**Results for crystals with the rock-salt structure: Debye temperature and lattice parameter a**

For 18 crystals with the rock-salt structure we compute the Debye temperature and lattice parameter a with rev-vdW-DF2 in VASP 6.6.1. The table gives the values.

| crystal | elastic Debye temperature (K) | a (Å) |
|---|---|---|
| CO | 1047 | 3.9654 |
| MgO | 934 | 4.2218 |
| TiN | 933 | 4.2301 |
| ScN | 900 | 4.4935 |
| MgS | 578 | 5.1981 |
| HfN | 500 | 4.5154 |
| ZnO | 487 | 4.3072 |
| InN | 486 | 4.6825 |
| GeS | 412 | 5.4108 |
| CdO | 347 | 4.7435 |
| GeSe | 327 | 5.6391 |
| SnS | 287 | 5.8111 |
| SnSe | 247 | 6.0261 |
| CdSe | 242 | 5.7028 |
| PbS | 228 | 5.9639 |
| CuTe | 214 | 5.4663 |
| PbSe | 202 | 6.1695 |
| PbTe | 180 | 6.5165 |

Crystals with a higher Debye temperature mostly have a smaller lattice parameter a. A comparison of SnS and CuTe runs against this tendency. SnS has the higher Debye temperature of the two (287 K against 214 K), while its lattice parameter a (5.8111 Å) is larger than that of CuTe (5.4663 Å). MgS and ZnO also depart from the tendency. MgS has the higher Debye temperature of the two, at 578 K against 487 K, yet its lattice parameter a of 5.1981 Å is larger than the 4.3072 Å of ZnO. The 3 crystals that contain lead have a mean Debye temperature of 203 K, and the others have one of 529 K.